Table of work function and density of states near the Fermi level for films with (001) faces

I calculated the work function and density of states near the Fermi level of 8 films with (001) faces with PBE, using VASP, and put the results in the table below.

| crystal | crystal structure | film | work function (eV) | DOS within 0.2 eV of the Fermi level (states/eV per atom) |
|---|---|---|---|---|
| BaSn(001) | Cmcm | 4.7 Å | 2.6 | 1.3 |
| YO(001) | rock salt | 7.2 Å | 2.7 | 0.4 |
| LaTe(001) | – | 10 Å, La at the surface | 2.7 | 0.6 |
| Zr2Hf3C5(001) | – | 12 Å, Zr at the surface | 3.9 | 0.2 |
| ScP(001) | rock salt | 13.3 Å | 4.4 | 0.1 |
| WGe2(001) | I4/mmm | 8.3 Å | 4.5 | 0.7 |
| Ni3Sn2(001) | Pnma | 16.4 Å | 4.6 | 0.7 |
| V2B3(001) | Cmcm | 6.0 Å | 4.8 | 0.5 |

I get the largest work function for V2B3(001), 4.8 eV, and the smallest work function for BaSn(001), 2.6 eV. In this set, the work function and the density of states near the Fermi level don't seem to be connected in any obvious way.